Listed below are the density and volume per atom of 10 crystals that contain boron, as calculated using LDA and the SIESTA code. Only the mean atomic mass is taken directly from the formula rather than from the calculations.

| crystal | density (g/cm³) | volume per atom (Å³) | mean atomic mass (u) |
|---|---|---|---|
| InBSb2 (P3m1) | 6.12 | 25.059 | 92.29 |
| GaIn2BSb4 (Pm) | 5.92 | 27.951 | 99.65 |
| AlB2SbP2 (P3m1) | 3.90 | 16.490 | 38.72 |
| B2SbN (P-6m2) | 4.49 | 14.554 | 39.35 |
| BN (rock salt) | 3.95 | 5.221 | 12.41 |
| AlB3P4 (Pmm2) | 2.24 | 17.007 | 22.91 |
| Ga3In4BSb8 (P3m1) | 5.84 | 29.390 | 103.33 |
| B2SbAs (R3m) | 5.77 | 15.700 | 54.58 |
| ScB2 (P6/mmm) | 3.85 | 9.584 | 22.19 |
| InBP2 (R3m) | 4.39 | 17.745 | 46.89 |

Among the crystals considered, Ga3In4BSb8 has the largest volume per atom (29.390 Å³) and BN the smallest (5.221 Å³). The data suggest that the mean atomic mass is generally higher in crystals whose volume per atom is larger. One departure from the trend involves AlB3P4 and B2SbN: AlB3P4 has the larger volume per atom of the two (17.007 Å³ versus 14.554 Å³) but the lower mean atomic mass (22.91 u versus 39.35 u). The 4 crystals that contain indium have a mean volume per atom of 25.036 Å³, compared with 13.093 Å³ for the remainder.

Relative to measurement, LDA generally underestimates volumes by a small amount and therefore overestimates densities.